Poisson's ratio and formation energy of crystals of space group Pmmm

Each row of the table is one of 12 crystals of space group Pmmm, and the columns give the Poisson's ratio and formation energy. These values were obtained by calculation with PBEsol in VASP.

| crystal | Poisson's ratio | formation energy (eV/atom) |
|---|---|---|
| Fe2CoNi | 0.322 | 0.013 |
| CoIrRuW | 0.252 | -0.162 |
| Ge4TeSe2S | 0.207 | -0.181 |
| Sn4TeSe2S | 0.304 | -0.395 |
| NiCuPd4Sn2 | 0.344 | -0.397 |
| Pb4Te2SeS | 0.258 | -0.401 |
| Pb4Te3Se | 0.253 | -0.402 |
| Pb4TeSe2S | 0.269 | -0.480 |
| Pb4SeS3 | 0.267 | -0.544 |
| LiLaCdAs2 | 0.264 | -0.769 |
| Al4NiIr2Ru | 0.266 | -0.840 |
| SrCaAsCl | 0.220 | -1.621 |

For Poisson's ratio and formation energy, this table shows no clear relation. The highest Poisson's ratio belongs to NiCuPd4Sn2 (0.344), the lowest to Ge4TeSe2S (0.207). These calculations do not settle whether all of the crystals can be made. Some of them have so far only been studied on paper.